Calculated values of outward shift of the neighbours and maximum shift of a host atom are given below for 16 point defects in crystals that contain zinc. All calculations were performed with Stillinger-Weber in LAMMPS 22 Jul 2025.

| crystal | crystal structure | defect | mean outward shift of neighbours (Å) | max. shift of a host atom (Å) |
|---|---|---|---|---|
| ZnCd2Te3 | P3m1 | Cd vacancy (site 1 of 2), cell of 23 atoms | −0.54 | 0.56 |
| ZnCdHgSe3 | Imm2 | Cd vacancy, cell of 29 atoms | −0.52 | 0.56 |
| ZnCd2S3 | Imm2 | Cd vacancy, cell of 29 atoms | −0.47 | 0.49 |
| Zn2CdSeS2 | I-4m2 | Cd vacancy, cell of 29 atoms | −0.46 | 0.46 |
| Zn5CdSe3S3 | P3m1 | Zn vacancy (site 3 of 5), cell of 35 atoms | −0.33 | 0.36 |
| Zn5CdS6 | P3m1 | Zn vacancy (site 3 of 5), cell of 35 atoms | −0.33 | 0.35 |
| Zn6CdHgS8 | P3m1 | S vacancy (site 1 of 8), cell of 47 atoms | −0.30 | 0.32 |
| Zn5TeSeS3 | Imm2 | Zn vacancy (site 2 of 5), cell of 29 atoms | −0.28 | 0.32 |
| Zn3Cd3TeSe3S2 | P31m | Te-on-Cd antisite, cell of 36 atoms | 0.11 | 0.14 |
| Zn4HgSe2S3 | R3m | Se-on-S antisite (site 3 of 3), cell of 30 atoms | 0.07 | 0.12 |
| Zn3HgTe2Se2 | Pmm2 | Zn-on-Hg antisite, cell of 32 atoms | −0.11 | 0.12 |
| Zn3TeSeS | P3m1 | Zn vacancy (next to 1 S and 3 Se), cell of 35 atoms | 0.07 | 0.11 |
| Zn7HgTe2S6 | P3m1 | S vacancy (site 3 of 6), cell of 47 atoms | −0.07 | 0.08 |
| Zn3Cd3Se2S4 | P3m1 | S-on-Se antisite (next to 1 Cd and 3 Zn), cell of 36 atoms | −0.07 | 0.07 |
| ZnCdSeS | P3m1 | Se-on-S antisite (next to 4 Zn), cell of 32 atoms | 0.07 | 0.07 |
| ZnSe | wurtzite | Zn-on-Se antisite, cell of 36 atoms | 0.06 | 0.06 |

Where the outward shift of the neighbours is larger, the maximum shift of a host atom is usually smaller. An exception is seen for the Te-on-Cd antisite in Zn3Cd3TeSe3S2 and the S-on-Se antisite in Zn3Cd3Se2S4: the Te-on-Cd antisite in Zn3Cd3TeSe3S2 has the larger outward shift of the neighbours of the two (0.11 Å against −0.07 Å), yet its maximum shift of a host atom is larger (0.14 Å against 0.07 Å). The 10 crystals that contain cadmium have a mean outward shift of the neighbours of −0.28 Å, against −0.04 Å for the remaining crystals. The outward shift of the neighbours ranges from −0.54 Å for the Cd vacancy in ZnCd2Te3 to 0.11 Å for the Te-on-Cd antisite in Zn3Cd3TeSe3S2.